Listed are 13 point defects in crystals that contain niobium with their change in volume per atom and distance to the site's neighbours, all calculated with PET-OMat-S+D3(BJ) as implemented in UPET.

| crystal | crystal structure | defect | change in volume (%) | mean distance to neighbours (Å) |
|---|---|---|---|---|
| KLiNb2O6 | R3 | Ti-doped, cell of 30 atoms | -3.5 | 1.846 |
| NbVO5 | Cm | Ta-doped, cell of 28 atoms | -0.8 | 1.919 |
| TaNbO5 | P1 | Ti-doped, cell of 42 atoms | -0.7 | 1.925 |
| YNbO4 | P2/c | W-doped, cell of 24 atoms | 0.1 | 1.950 |
| Sr2NbAlO6 | Fm-3m | Ga-doped, cell of 40 atoms | 1.0 | 1.969 |
| K2NbBiO6 | Fm-3m | Mo-doped, cell of 40 atoms | 0.2 | 1.971 |
| KNbF6 | P4_2/mcm | Sn-doped, cell of 32 atoms | 1.9 | 2.003 |
| Ca2Nb2O7 | Fd-3m | Bi-doped, cell of 44 atoms | 0.3 | 2.282 |
| TaNbAl2O8 | Cm | 6.25% P | 2.5 | 2.393 |
| LaNbO4 | C2/c | Sr-doped, cell of 24 atoms | 2.1 | 2.557 |
| Y2TaNbO8 | C2 | Ba-doped, cell of 24 atoms | 6.8 | 2.609 |
| NbFeSb | half-Heusler | 25% Zr | 2.2 | 2.623 |
| NbBr4 | C2/m | 12.5% Te | 0.6 | 2.688 |

Among these crystals, the largest distance to the site's neighbours belongs to NbBr4 with 12.5% Te and the smallest distance to the site's neighbours to Ti-doped KLiNb2O6. As a rule, though not strictly, changes in volume per atom and distances to the site's neighbours rise together in this table. TaNbAl2O8 with 6.25% P and NbBr4 with 12.5% Te go against this tendency: TaNbAl2O8 with 6.25% P has the larger change in volume per atom (2.5 % against 0.6 %), yet its distance to the site's neighbours is smaller (2.393 Å against 2.688 Å). The same deviation occurs for Ga-doped Sr2NbAlO6 and Bi-doped Ca2Nb2O7. With a change in volume per atom of 1.0 % against 0.3 %, Ga-doped Sr2NbAlO6 has the larger change in volume per atom, while its distance to the site's neighbours (1.969 Å) is smaller than that of Bi-doped Ca2Nb2O7 (2.282 Å). The 3 crystals that contain potassium have a mean distance to the site's neighbours of 1.940 Å, the others one of 2.292 Å.